# Calculated band gap, formation energy and mean nearest-neighbour distance for crystals that contain calcium

Using the unnamed code and r2SCAN+rVV10, I worked out the band gap, formation energy and mean nearest-neighbour distance of 12 crystals that contain calcium. The results are gathered in the table.

| crystal | structure | band gap (eV) | formation energy (eV/atom) | mean nearest-neighbour distance (Å) |
|---|---|---|---|---|
| CaF2 | fluorite | 7.972 | −4.290 | 2.35 |
| Ca3MgO4 | P4/mmm | 4.351 | −3.126 | 2.23 |
| SrCaZr2O6 | Cmmm | 3.833 | −3.600 | 2.17 |
| Ca2ZrGeO6 | Amm2 | 3.760 | −2.976 | 1.96 |
| BaCaZr2O6 | Cmmm | 3.704 | −3.581 | 2.20 |
| Ca2NbBiO6 | Amm2 | 3.274 | −2.576 | 2.00 |
| SrCaSn2O6 | I-42m | 2.894 | −2.536 | 2.14 |
| CaSn2PbO6 | P4/mmm | 2.550 | −2.015 | 2.18 |
| Ca4SnPbO8 | P2/m | 2.513 | −2.612 | 2.18 |
| Ca3CdO4 | P4/mmm | 2.382 | −2.797 | 2.35 |
| BaCaNCl | R3m | 1.930 | −1.738 | 2.66 |
| BaCaSi4 | P-3m1 | 0.000 | −0.433 | 2.66 |

I see a general tendency for the band gap to be smaller when the formation energy is higher. It is a tendency, not a law. SrCaSn2O6 and Ca3CdO4 break the pattern. With −2.536 eV/atom, SrCaSn2O6 has the higher formation energy (against −2.797 eV/atom for Ca3CdO4), while its band gap of 2.894 eV is larger than the 2.382 eV of Ca3CdO4.